Below are 13 crystals of three elements. Their formation energy and effective electron mass were computed at the PBEsol level with VASP 6.6.1.

| crystal | structure | formation energy (eV/atom) | electron mass (mₑ) |
|---|---|---|---|
| Cd5Se2S3 | R3m | -0.59 | 0.08 |
| Cu4IBr3 | P-43m | -0.32 | 0.13 |
| AlGa5N6 | Cm | -0.77 | 0.19 |
| Al5In3N8 | P3m1 | -0.85 | 0.19 |
| In2IBr | C2/m | -0.66 | 0.19 |
| Ga4InN5 | Immm | -0.08 | 0.26 |
| Hf5SiN8 | F-43m | -1.60 | 0.27 |
| Hf3SiO8 | P2/m | -3.33 | 0.61 |
| SrICl | half-Heusler | -2.13 | 0.62 |
| K2PtBr4 | P4/mmm | -1.23 | 0.67 |
| La2Ti2O7 | Fd-3m | -3.41 | 0.88 |
| ZrTiO4 | Pmn2_1 | -3.22 | 0.93 |
| MoPbO4 | I4_1/a | -1.89 | 0.96 |

The formation energy ranges from -3.41 eV/atom for La2Ti2O7 to -0.08 eV/atom for Ga4InN5. So Ga4InN5 has the highest value, and La2Ti2O7 has the lowest. Next we compare the formation energy with the effective electron mass. Crystals with a higher formation energy mostly have a smaller effective electron mass.

An example against the trend is MoPbO4 compared with Hf3SiO8. With -1.89 eV/atom against -3.33 eV/atom, MoPbO4 has the higher formation energy. Its effective electron mass, however, is larger: 0.96 mₑ against 0.61 mₑ. Split the table into two groups. The 4 crystals that contain oxygen have a mean formation energy of -2.96 eV/atom. The others have a mean of -0.91 eV/atom.